### Lattice parameters a of crystals with the zinc-blende structure

The table lists the lattice parameters a of 10 crystals with the zinc-blende structure, calculated with PBE in VASP. Mean atomic masses are given for reference and follow from the formulae.

```
crystal  a (Å)  mean atomic mass (u)
CsPt     7.298                   164
InSb     6.637                   118
AgI      6.623                   117
CaCo     6.362                    50
GeS      6.088                    52
PbC      5.343                   110
NaF      5.117                    21
BeMo     5.035                    52
IrO      4.777                   104
CuO      4.531                    40
```

Where the lattice parameter a is larger, the mean atomic mass is mostly higher too. CaCo and IrO run against this: CaCo has the larger lattice parameter a (6.362 Å against 4.777 Å), yet its mean atomic mass is lower, 50 u against 104 u. Of all the entries, CsPt has the largest lattice parameter a, at 7.298 Å. The smallest lattice parameter a, 4.531 Å, is found for CuO.